## Crystals that contain potassium: Poisson's ratios

The table below lists the Poisson's ratios of 12 crystals that contain potassium, calculated with CHGNet 0.3.0 in the chgnet package. The mean atomic mass requires no calculation beyond the formula itself.

| crystal | structure | mean atomic mass (u) | Poisson's ratio |
|---|---|---|---|
| KScSn2O6 | P4/mmm | 41.7 | 0.4026 |
| K2SnF6 | P-3m1 | 34.5 | 0.3677 |
| K4HfCO6 | Imm2 | 36.9 | 0.3493 |
| K2NaRhF6 | Fm-3m | 31.8 | 0.3440 |
| KNa3H4 | Pm-3m | 14.0 | 0.3419 |
| KZr2BiO6 | P4/mmm | 52.7 | 0.3384 |
| Cs2KScV2O8 | P3m1 | 41.4 | 0.3175 |
| KNaH2 | P4/mmm | 16.0 | 0.3106 |
| K2NaScF6 | Fm-3m | 26.0 | 0.3078 |
| KLaSn2O6 | P4/mmm | 51.1 | 0.3059 |
| K2NiF6 | Fm-3m | 27.9 | 0.3049 |
| K2NaInF6 | Fm-3m | 33.0 | 0.3017 |

K2NaInF6 shows the lowest Poisson's ratio (0.3017), and KScSn2O6 the highest (0.4026). The Poisson's ratio and the mean atomic mass vary largely independently of each other in these data.

K2NaRhF6 and KNa3H4 are practically equal in Poisson's ratio (0.3440, 0.3419) yet differ clearly in mean atomic mass (31.8 u, 14.0 u). A mean Poisson's ratio of 0.3587 is found for the 3 crystals that contain tin, compared with 0.3240 for the remainder.